This table holds calculated densities of states near the Fermi level for 13 crystals that contain scandium. I ran the calculations in SIESTA at the LDA level. The crystal structures come from an earlier relaxation with r2SCAN. Unlike the other columns, the mean atomic mass comes from the formula, not from the calculations.

| crystal | structure | mean atomic mass (u) | DOS within 0.2 eV of the Fermi level (states/eV per atom) |
|---|---|---|---|
| ScHf3N4 | Pm-3m | 79.6 | 0.26 |
| ScPdSi | P-62m | 59.8 | 0.57 |
| ScZrInC | P-6m2 | 65.8 | 0.63 |
| ScTaCd2O6 | P4/mmm | 54.7 | 0.18 |
| ScBP2 | P-3m1 | 29.4 | 0.27 |
| ScZrGa2Ge2 | Amm2 | 70.1 | 0.39 |
| SrScSi4 | I-4m2 | 40.8 | 0.38 |
| Sc2Al | P6_3/mmc | 39.0 | 1.36 |
| ScSi2 | Cmcm | 33.7 | 0.38 |
| Sc2In | P6_3/mmc | 68.2 | 1.52 |
| Sc5NiAg4 | P4/mmm | 71.5 | 0.86 |
| Sc2Ga | P6_3/mmc | 53.2 | 1.46 |
| Sc6O | P-31m | 40.8 | 1.54 |

The density of states near the Fermi level ranges from 0.18 states/eV per atom for ScTaCd2O6 to 1.54 states/eV per atom for Sc6O. The mean atomic mass and the density of states near the Fermi level do not appear to be related in any clear way here.